### Summary of elastic constant C12 and volume per atom across crystals of space group R-3m

Below are elastic constant C12 and volume per atom of 14 crystals of space group R-3m. All values come from MACE-MPA-0 calculations run in MACE 0.3.16.

| crystal | C12 (GPa) | volume per atom (Å³) |
|---|---|---|
| Li4MgP2 | 18 | 19.3 |
| CsCrS2 | 31 | 22.9 |
| Sn2SO3 | 39 | 17.1 |
| InAuS2 | 40 | 24.8 |
| SrMgS2 | 41 | 22.5 |
| Mg6ZnS7 | 45 | 17.6 |
| YAuO2 | 79 | 17.1 |
| CaZnO2 | 113 | 12.0 |
| Zr5SnN8 | 119 | 13.8 |
| Cu4Pt | 121 | 13.0 |
| HgPb2B2O6 | 125 | 14.1 |
| GaInN2 | 137 | 11.3 |
| Al2Fe3Mo3 | 145 | 13.4 |
| Ti2Co3Ag | 157 | 14.0 |

The volume per atom tends to fall as the elastic constant C12 rises, with some exceptions. The comparison between Ti2Co3Ag and CaZnO2 breaks the pattern. The elastic constant C12 is 157 GPa for Ti2Co3Ag and 113 GPa for CaZnO2, but the volume per atom of Ti2Co3Ag, 14.0 Å³, is larger than the 12.0 Å³ found for CaZnO2. InAuS2 against Li4MgP2 breaks the tendency too. The elastic constant C12 of InAuS2 is higher (40 GPa vs. 18 GPa), but its volume per atom, 24.8 Å³, is larger than the 19.3 Å³ of Li4MgP2.